We report the minimum optical phonon frequency, volume per atom and bulk modulus of 16 crystals that contain selenium. The values were obtained from PBEsol calculations in VASP.

| crystal | structure | min. optical phonon at Γ (cm⁻¹) | volume per atom (Å³) | bulk modulus (GPa) |
|---|---|---|---|---|
| CdPb3Te3Se | Pmmm | −33.4 | 30.5 | 49 |
| Na4SrSe2I2 | P4/mmm | −28.2 | 34.9 | 18 |
| Hg4Se3S | Pm | 17.3 | 28.1 | 53 |
| Ag2HgSnSe4 | I-42m | 20.6 | 27.4 | 54 |
| Cd2HgTe2Se | P3m1 | 22.4 | 32.3 | 44 |
| Cd4TeSeS2 | Pm | 23.8 | 27.8 | 52 |
| MgCd3TeSe3 | P3m1 | 24.9 | 29.4 | 47 |
| Rb4HfSe4 | P-43m | 27.0 | 36.7 | 16 |
| Cd2HgSeS2 | I-4m2 | 33.2 | 26.2 | 58 |
| Ag4TeSe | Pc | 33.3 | 20.7 | 72 |
| MgCd4Se4S | Imm2 | 34.9 | 27.0 | 53 |
| In2Se3 | R-3c | 45.3 | 25.5 | 64 |
| Sb2TeSeS | P2_1/m | 49.1 | 27.9 | 28 |
| Ga2HgSe4 | I-4 | 49.6 | 25.3 | 37 |
| Mg3ZnSe4 | C2/m | 69.8 | 19.8 | 69 |
| Y2Se3 | P-3m1 | 76.3 | 25.8 | 61 |

The bulk modulus is highest for Ag4TeSe and lowest for Rb4HfSe4. In most cases, the crystals with the higher bulk modulus have the smaller volume per atom. Hg4Se3S and Ga2HgSe4 run against this tendency. Hg4Se3S has the higher bulk modulus of the two (53 GPa against 37 GPa), yet its volume per atom is larger (28.1 Å³ against 25.3 Å³). The same kind of deviation occurs for CdPb3Te3Se and Sb2TeSeS. CdPb3Te3Se shows the higher bulk modulus of the two, 49 GPa compared with 28 GPa. Its volume per atom is still larger than that of Sb2TeSeS, 30.5 Å³ compared with 27.9 Å³.

A negative value in the phonon table stands for an imaginary frequency. Such a mode signals that this form of the structure is not stable.